Films with (10-10) faces: electron affinity and band gap

Calculations with PBE+D3(BJ) in GPAW 26.7.0 gave the electron affinity and band gap of 12 films with (10-10) faces shown in the table. Crystal structures were relaxed with PBEsol before these calculations.

| crystal | crystal structure | film | electron affinity (eV) | band gap (eV) |
|---|---|---|---|---|
| MgSe(10-10) | wurtzite | 7.3 Å | 3.5 | 2.8 |
| CdTe(10-10) | wurtzite | 4.0 Å | 3.5 | 1.8 |
| HgTe(10-10) | P3_121 | 10.4 Å | 4.4 | 0.4 |
| MgO(10-10) | – | 14 Å, Mg at the surface | 2.5 | 2.9 |
| ZnTe(10-10) | P6_422 | 13.5 Å | 4.1 | 0.8 |
| Li2HCl(10-10) | R-3m | 4.8 Å | 1.5 | 3.9 |
| Zn2TeSe(10-10) | – | 7 Å, Se at the surface | 3.8 | 1.9 |
| KMgSb(10-10) | P6_3mc | 4.2 Å | 2.6 | 0.9 |
| Mg4CdO5(10-10) | – | 14 Å, Cd at the surface | 3.9 | 1.5 |
| Cd4TeSe3(10-10) | – | 15 Å, Te at the surface | 4.3 | 0.7 |
| BP(10-10) | wurtzite | 8.3 Å | 4.4 | 0.7 |
| ZnS(10-10) | wurtzite | 6.6 Å | 3.5 | 2.4 |

Crystals with a larger band gap tend to have a smaller electron affinity. Zn2TeSe(10-10) departs from the tendency relative to KMgSb(10-10): band gap 1.9 eV against 0.9 eV, electron affinity 3.8 eV against 2.6 eV. Its electron affinity is thus larger although its band gap is larger. Of all entries, Li2HCl(10-10) has the largest band gap, at 3.9 eV, and HgTe(10-10) the smallest, at 0.4 eV.